**How crystals that contain hafnium compare in mean nearest-neighbour distance, effective electron mass and effective hole mass**

Using PBEsol as implemented in ABINIT, we computed the mean nearest-neighbour distance, effective electron mass and effective hole mass of 11 crystals that contain hafnium, and the table shows them side by side. Unlike the other columns, the mean atomic mass comes straight from the formula rather than from the calculations.

\begin{tabular}{lrrrrr}
\hline
crystal & structure & mean atomic mass (u) & mean nearest-neighbour distance (Å) & electron mass (mₑ) & hole mass (mₑ) \\
\hline
HfNiSi & half-Heusler & 88.4 & 2.48 & 0.6 & 0.702 \\
HfSnPb2O6 & I4mm & 80.8 & 2.14 & 0.3 & 0.653 \\
Hf3SnO8 & Immm & 65.2 & 2.07 & 0.5 & 1.885 \\
HfSn3O8 & Immm & 55.2 & 2.07 & 0.3 & 1.603 \\
HfTiSn2O8 & C2/m & 49.3 & 2.00 & 0.5 & 1.731 \\
Hf2SiGeO8 & Cmm2 & 48.8 & 1.87 & 0.6 & 2.071 \\
HfTiO4 & I4\_1md & 48.4 & 1.97 & 1.2 & 2.209 \\
HfSiSn2O8 & Immm & 47.7 & 1.91 & 0.3 & 1.651 \\
HfSiGeSnO8 & I-4m2 & 43.8 & 1.76 & 0.3 & 2.281 \\
HfSiGe2O8 & Immm & 40.0 & 1.85 & 0.3 & 1.573 \\
ZrHf2Si4SnO16 & P-4m2 & 39.0 & 1.71 & 0.6 & 2.333 \\
\hline
\end{tabular}

Sorting the table by mean atomic mass reveals a broad trend: crystals with a higher mean atomic mass mostly have a larger mean nearest-neighbour distance too. Hf2SiGeO8 and HfTiO4 do not fit the pattern. The mean atomic mass of Hf2SiGeO8, 48.8 u, is higher than that of HfTiO4, 48.4 u, but its mean nearest-neighbour distance is smaller: 1.87 Å versus 1.97 Å. No other crystal in the table reaches the mean nearest-neighbour distance of HfNiSi, 2.48 Å, and none falls below that of ZrHf2Si4SnO16, 1.71 Å.